For 10 crystals of three elements, PBEsol calculations in GPAW yield the minimum direct gap and density shown in the table.

| crystal | structure | minimum direct gap (eV) | density (g/cm³) |
|---|---|---|---|
| SiCO4 | Imm2 | 5.36 | 2.32 |
| SrTiO3 | I4/m | 2.92 | 4.38 |
| Mg2ZnO3 | Pmmm | 2.59 | 4.72 |
| SnCO4 | C2 | 1.93 | 5.01 |
| AlGa5N6 | P3m1 | 1.82 | 5.46 |
| BeCd2S3 | P3m1 | 1.50 | 4.35 |
| K2CuP | Cmcm | 1.15 | 2.82 |
| HfSnO4 | P4/mmm | 0.89 | 9.23 |
| Ge6Te5S | P1 | 0.56 | 6.10 |
| BaCd2As2 | P-3m1 | 0.23 | 6.37 |

The density ranges from 2.32 g/cm³ for SiCO4 up to 9.23 g/cm³ for HfSnO4. Crystals with a higher density mostly have a smaller minimum direct gap. The trend fails for Mg2ZnO3 against K2CuP: Mg2ZnO3 leads in density (4.72 g/cm³ against 2.82 g/cm³), but its minimum direct gap is larger (2.59 eV against 1.15 eV).